In GPAW 26.7.0, we ran LDA calculations on 10 crystals of four elements. The table holds the resulting density of states near the Fermi level and density.

| crystal | structure | DOS within 0.2 eV of the Fermi level (states/eV per atom) | density (g/cm³) |
|---|---|---|---|
| GaInSbAs | R3m | 0.105 | 5.73 |
| GaGeSbTe4 | I-4m2 | 0.486 | 6.66 |
| PdIrRuSi6 | P3m1 | 0.354 | 6.97 |
| Mo3Ge2Sn2C3 | P3m1 | 0.504 | 7.06 |
| Zr3Co3Si2Ge | P-6 | 0.724 | 7.52 |
| LaMn2BiSb | P3m1 | 0.656 | 7.90 |
| Mn6NiIrN2 | P4/mmm | 1.122 | 10.33 |
| CoCuAuSn | P3m1 | 0.621 | 11.27 |
| TaMnAlPt | F-43m | 0.926 | 13.59 |
| AgIrWMo | Pmm2 | 0.677 | 16.34 |

If you compare the density of states near the Fermi level and the density column, you will see that a higher density of states near the Fermi level mostly goes with a higher density. Not every pair fits. Take Zr3Co3Si2Ge (density of states near the Fermi level 0.724 states/eV per atom, density 7.52 g/cm³) and CoCuAuSn (density of states near the Fermi level 0.621 states/eV per atom, density 11.27 g/cm³): Zr3Co3Si2Ge has the higher density of states near the Fermi level, yet its density is lower. Mn6NiIrN2 is another exception. Its density of states near the Fermi level of 1.122 states/eV per atom is higher than the value of 0.677 states/eV per atom for AgIrWMo, yet its density, 10.33 g/cm³, is lower than that of AgIrWMo (16.34 g/cm³). Among the crystals in the table, 3 contain antimony. Their mean density is 6.76 g/cm³, compared with 10.44 g/cm³ for all others. The highest density in the table belongs to AgIrWMo and the lowest density to GaInSbAs.

Keep in mind that LDA usually underestimates volumes a little, so the densities come out slightly high.